Calculated change in volume per atom and distance to the site's neighbours of point defects in crystals that contain scandium

The table lists the change in volume per atom and distance to the site's neighbours of 9 point defects in crystals that contain scandium. We calculate all values with PBEsol in Quantum ESPRESSO 7.5.

```
crystal,crystal structure,defect,change in volume (%),mean distance to neighbours (Å)
YSc2N3,Immm,"Ba-doped, cell of 30 atoms",3.700,2.545
YScInN3,Cm,"S-doped, cell of 24 atoms",4.136,2.521
Ba2ScNbO6,Fm-3m,16.7% Cl,10.728,2.488
YSc4GaN6,P2/m,"O-doped, cell of 24 atoms",-0.254,2.324
Y2Sc3N5,I4/mmm,20% O,-0.890,2.297
ScNbCS,R3m,14.3% B,0.690,2.285
NaScO2,R-3m,"14.3% Hf, +4.5% biaxial strain in the (0001) plane",0.383,2.136
ScGaN2,R-3m,"Ti-doped, cell of 28 atoms",-1.118,2.128
ScZnInO4,R3m,25% Li,-0.261,2.077
```

The distance to the site's neighbours and the change in volume per atom follow a common trend: where the distance to the site's neighbours is larger, the change in volume per atom is usually larger too. Ba-doped YSc2N3 and Ba2ScNbO6 with 16.7% Cl illustrate a departure: the distance to the site's neighbours is 2.545 Å for Ba-doped YSc2N3 and 2.488 Å for Ba2ScNbO6 with 16.7% Cl, but the change in volume per atom of Ba-doped YSc2N3 (3.700 %) is smaller than that of Ba2ScNbO6 with 16.7% Cl (10.728 %). The largest change in volume per atom belongs to Ba2ScNbO6 with 16.7% Cl (10.728 %) and the smallest change in volume per atom to Ti-doped ScGaN2 (−1.118 %).